# Calculated volume per atom, formation energy, density of states near the Fermi level and density for crystals that contain tin

The table lists the volume per atom, formation energy, density of states near the Fermi level and density of 10 crystals that contain tin, calculated with PBE in GPAW.

```json
[
  {"crystal": "Ba2RuSnO6 (P4/mmm)", "volume per atom (Å³)": 14.0, "formation energy (eV/atom)": -1.9227, "DOS within 0.2 eV of the Fermi level (states/eV per atom)": 0.31, "density (g/cm³)": 7.026},
  {"crystal": "Sr2RuSnO6 (Fm-3m)", "volume per atom (Å³)": 13.2, "formation energy (eV/atom)": -1.9115, "DOS within 0.2 eV of the Fermi level (states/eV per atom)": 0.44, "density (g/cm³)": 6.196},
  {"crystal": "ZrHfSnS6 (P3m1)", "volume per atom (Å³)": 21.8, "formation energy (eV/atom)": -0.8797, "DOS within 0.2 eV of the Fermi level (states/eV per atom)": 0.39, "density (g/cm³)": 4.913},
  {"crystal": "Hf6Sn2B (P-62m)", "volume per atom (Å³)": 20.2, "formation energy (eV/atom)": -0.4051, "DOS within 0.2 eV of the Fermi level (states/eV per atom)": 0.47, "density (g/cm³)": 12.066},
  {"crystal": "In3Pd3Sn2 (R3m)", "volume per atom (Å³)": 22.5, "formation energy (eV/atom)": -0.2396, "DOS within 0.2 eV of the Fermi level (states/eV per atom)": 0.40, "density (g/cm³)": 8.304},
  {"crystal": "Hf3GeSn2 (P-6m2)", "volume per atom (Å³)": 23.4, "formation energy (eV/atom)": -0.1697, "DOS within 0.2 eV of the Fermi level (states/eV per atom)": 0.46, "density (g/cm³)": 9.979},
  {"crystal": "NiCu2Sn (Cmcm)", "volume per atom (Å³)": 14.0, "formation energy (eV/atom)": -0.0596, "DOS within 0.2 eV of the Fermi level (states/eV per atom)": 0.45, "density (g/cm³)": 9.038},
  {"crystal": "NiAg2Sn (Pm)", "volume per atom (Å³)": 17.5, "formation energy (eV/atom)": 0.0312, "DOS within 0.2 eV of the Fermi level (states/eV per atom)": 0.40, "density (g/cm³)": 9.349},
  {"crystal": "In2Cu3Sn2 (C2/m)", "volume per atom (Å³)": 20.1, "formation energy (eV/atom)": 0.1166, "DOS within 0.2 eV of the Fermi level (states/eV per atom)": 0.40, "density (g/cm³)": 7.771},
  {"crystal": "SnGeSiC (R3m)", "volume per atom (Å³)": 19.1, "formation energy (eV/atom)": 0.3738, "DOS within 0.2 eV of the Fermi level (states/eV per atom)": 0.05, "density (g/cm³)": 5.041}
]
```

Of all entries, Hf6Sn2B has the highest density, at 12.066 g/cm³, and ZrHfSnS6 the lowest, at 4.913 g/cm³. On the whole, entries whose density is higher also show a higher density of states near the Fermi level. In3Pd3Sn2 runs against this trend: its density is higher than that of Sr2RuSnO6 (8.304 g/cm³ against 6.196 g/cm³), yet its density of states near the Fermi level, at 0.40 states/eV per atom, is lower than the 0.44 states/eV per atom of Sr2RuSnO6.

Calculations of this kind do not show whether all of these crystals can be made, and some exist only on paper.